The table summarizes the volume per atom and maximum atomic spin moment computed for 8 crystals of three elements, using the PBEsol method as implemented in VASP. Unlike the other quantities, the mean atomic mass is fixed by the chemical formula and requires no calculation.

```
crystal   structure  mean atomic mass (u)  volume per atom (Å³)  max. spin moment of an atom (μB)
CaV4O8         R-3m                  28.6                 11.97                              0.96
NbVO4          Pmma                  34.6                 17.58                              1.52
Al4Co3Ni      Im-3m                  42.9                 11.39                              0.24
Li3LaMn2     P6/mmm                  44.9                 18.68                              3.45
FeCo3Ni2       P3m1                  58.3                 10.45                              2.31
Co2Cu3Ag         Pm                  69.4                 11.97                              1.58
CeLuO3         P3m1                  72.6                 13.57                              0.87
Ni2AgIr3       P3m1                 133.7                 13.48                              0.69
```

Among the crystals listed, Li3LaMn2 exhibits the largest volume per atom, at 18.68 Å³, while FeCo3Ni2 exhibits the smallest, at 10.45 Å³. Within this table, the volume per atom shows no systematic dependence on the maximum atomic spin moment. The mean volume per atom is 11.27 Å³ for the 3 members that contain cobalt and 15.06 Å³ for the remainder of the set.